For 11 crystals of four elements, the longitudinal speed of sound and mean nearest-neighbour distance were calculated with r2SCAN using the unnamed plane-wave code, and the results are collected in the table below.

| crystal | structure | longitudinal speed of sound (km/s) | mean nearest-neighbour distance (Å) |
|---|---|---|---|
| In6SbAsP4 | C222 | 4.495 | 2.5973 |
| Ti6CoNi2W3 | Cmmm | 5.254 | 2.6366 |
| AlGaSbP | P222_1 | 5.410 | 2.4705 |
| AlGaIn2P4 | Pm | 5.732 | 2.4123 |
| TiMnCo4Sn2 | P4/nmm | 5.776 | 2.5866 |
| ZrTiPb2O6 | P4/mmm | 6.120 | 2.1564 |
| Ga2InCuO4 | P-6m2 | 6.223 | 1.9725 |
| KLaSn2O6 | P4/mmm | 6.818 | 2.1832 |
| Al2InCuO4 | P-6m2 | 7.279 | 1.9390 |
| YScGaN3 | P3m1 | 7.286 | 2.2476 |
| KLaZr2O6 | Fm-3m | 7.447 | 2.2405 |

At 7.447 km/s, the longitudinal speed of sound of KLaZr2O6 exceeds that of every other entry, and at 4.495 km/s, the longitudinal speed of sound of In6SbAsP4 is below all the rest. The longitudinal speed of sound and the mean nearest-neighbour distance broadly move in opposite directions: entries whose longitudinal speed of sound is higher mostly have a mean nearest-neighbour distance that is smaller. One departure from the trend involves YScGaN3 and ZrTiPb2O6. The longitudinal speed of sound is 7.286 km/s for YScGaN3 and 6.120 km/s for ZrTiPb2O6, whereas the mean nearest-neighbour distance is 2.2476 Å and 2.1564 Å respectively, so the mean nearest-neighbour distance of YScGaN3 is larger despite its higher longitudinal speed of sound. The 3 crystals that contain phosphorus have a mean longitudinal speed of sound of 5.212 km/s, against 6.525 km/s for the rest.